# Calculated surface energy and mean nearest-neighbour distance for a set of films that contain magnesium

The surface energy and mean nearest-neighbour distance shown below for 20 films that contain magnesium were calculated with CHGNet 0.3.0, with every run done in the chgnet package.

```
crystal            crystal structure    film  surface energy (J/m²)  mean nearest-neighbour distance (Å)
Mg2Au3(0001)                   P-3m1  11.2 Å                   0.14                                 2.74
Mg2ZnO3(10-10)                 P-3m1   5.2 Å                   1.89                                 1.97
MgCdHg3S5(100)                  Imm2   6.2 Å                   0.18                                 2.50
MgZnO2(110)                   P4/mmm  12.7 Å                   0.57                                 2.12
MgTa2O6(001)                P4_2/mnm   9.2 Å                   1.49                                 1.90
MgSiO3(001)                     Pnma   9.7 Å                   0.96                                 1.83
MgZn3O4(010)                    Amm2   4.0 Å                   2.14                                 1.94
MgAg3(111)                Cu3Au type   9.6 Å                   0.37                                 2.90
MgZn2CdO4(010)                  Amm2   7.9 Å                   1.75                                 1.95
MgCdTe2(11-20)                   R3m   9.2 Å                   0.14                                 2.75
MgCoF4(010)                     Cmmm   6.6 Å                   0.41                                 1.97
MgV2O6(010)                     C2/m   5.2 Å                   0.23                                 1.75
MgZnSe2(10-10)                P6_3mc  10.8 Å                   0.36                                 2.46
Mg3ZnO4(110)                  P4/mmm   8.5 Å                   0.73                                 2.11
Mg5Te3Se2(100)                  C2/m   9.2 Å                   0.18                                 2.76
Mg6Te2SeS3(10-10)               P31m  19.2 Å                   0.29                                 2.51
Mg3ZnCd2Te6(010)                  Cm  13.6 Å                   0.14                                 2.74
Mg4PBr5(10-10)                 P-62m   6.8 Å                   0.07                                 2.57
MgAlGaO4(11-20)                  R3m   7.9 Å                   0.74                                 1.90
MgZn2Te2Se(010)                 Imm2   8.6 Å                   0.18                                 2.56
```

Mg4PBr5(10-10) and MgZn3O4(010) mark the lower and upper limits of the surface energy, with 0.07 J/m² and 2.14 J/m² respectively. On the whole, the higher the surface energy, the smaller the mean nearest-neighbour distance. Mg2ZnO3(10-10) goes against the trend when set beside MgV2O6(010). Its surface energy is higher, 1.89 J/m² against 0.23 J/m², while its mean nearest-neighbour distance is larger, 1.97 Å against 1.75 Å. Likewise, MgAg3(111) has a higher surface energy than MgCdHg3S5(100) (0.37 J/m² and 0.18 J/m²), and yet the mean nearest-neighbour distance is larger for MgAg3(111), with 2.90 Å as opposed to 2.50 Å for MgCdHg3S5(100). Among the crystals that contain oxygen, 9 in number, the mean surface energy is 1.17 J/m², against 0.22 J/m² among the others.